Numerical experiment: isotopically pure lattice thermal conductivities at 300 K of crystals that contain cadmium

The following table gives the isotopically pure lattice thermal conductivities at 300 K of 13 crystals that contain cadmium. The values are results of PET-MAD-S 1.6 calculations carried out in UPET 0.3.1. Mean atomic masses were obtained from the formulae rather than computed.

| crystal | structure | mean atomic mass (u) | lattice thermal conductivity at 300 K, single isotopes (W/(m K)) |
|---|---|---|---|
| CdF2 | fluorite | 50.1 | 4.61 |
| Cd2SeS | P-4m2 | 84.0 | 9.65 |
| ZnCdSeS | R3m | 72.2 | 10.74 |
| CdZnS2 | P-4m2 | 60.5 | 14.33 |
| CdCO3 | R-3c | 34.5 | 4.33 |
| Mg3CdSe4 | P-43m | 62.7 | 10.10 |
| MgCdC2O6 | R-3 | 25.7 | 6.14 |
| ZnCd2Se3 | P3m1 | 87.9 | 5.24 |
| CdSnAsP | I2_12_12_1 | 84.3 | 12.96 |
| CdAs2 | I4_122 | 87.4 | 3.11 |
| MgCdS2 | P-4m2 | 50.2 | 12.27 |
| ZnCdSe2 | Pmn2_1 | 83.9 | 5.27 |
| MgCdSe2 | P3m1 | 73.7 | 9.02 |

Between mean atomic mass and isotopically pure lattice thermal conductivity at 300 K the table reveals no consistent trend. The isotopically pure lattice thermal conductivity at 300 K ranges from 3.11 W/(m K) for CdAs2 to 14.33 W/(m K) for CdZnS2. CdSnAsP and ZnCdSe2 have almost the same mean atomic mass (84.3 u and 83.9 u) but a clearly different isotopically pure lattice thermal conductivity at 300 K (12.96 W/(m K) and 5.27 W/(m K)). Averaged over the 4 crystals that contain sulfur, the isotopically pure lattice thermal conductivity at 300 K is 11.75 W/(m K), against 6.75 W/(m K) for the others.